We calculated the density and lattice parameter a of 9 crystals of space group Pmm2 that contain sulfur with PBEsol in SIESTA 5.4.2, and the table summarizes the results. The mean atomic mass is included for reference. It is fixed by the formula, not computed.

```json
[
  {"crystal": "KNaNb2S6", "density (g/cm³)": 3.22, "mean atomic mass (u)": 44.03, "a (Å)": 4.61},
  {"crystal": "MgCdSeS", "density (g/cm³)": 4.05, "mean atomic mass (u)": 61.94, "a (Å)": 4.18},
  {"crystal": "InCuSeS", "density (g/cm³)": 5.30, "mean atomic mass (u)": 72.35, "a (Å)": 4.03},
  {"crystal": "MgCdHg2S4", "density (g/cm³)": 5.59, "mean atomic mass (u)": 83.27, "a (Å)": 4.17},
  {"crystal": "Ta2S5", "density (g/cm³)": 5.64, "mean atomic mass (u)": 74.60, "a (Å)": 4.64},
  {"crystal": "LaCoSO2", "density (g/cm³)": 5.97, "mean atomic mass (u)": 52.38, "a (Å)": 3.41},
  {"crystal": "CdHgTeS", "density (g/cm³)": 6.60, "mean atomic mass (u)": 118.16, "a (Å)": 4.39},
  {"crystal": "Cd2Hg2Te2SeS", "density (g/cm³)": 6.71, "mean atomic mass (u)": 124.03, "a (Å)": 4.44},
  {"crystal": "Pb2SeS", "density (g/cm³)": 7.89, "mean atomic mass (u)": 131.36, "a (Å)": 4.28}
]
```

For this set of crystals, the mean atomic mass does not follow the lattice parameter a in any obvious way. The lattice parameter a is largest for Ta2S5 (4.64 Å) and smallest for LaCoSO2 (3.41 Å).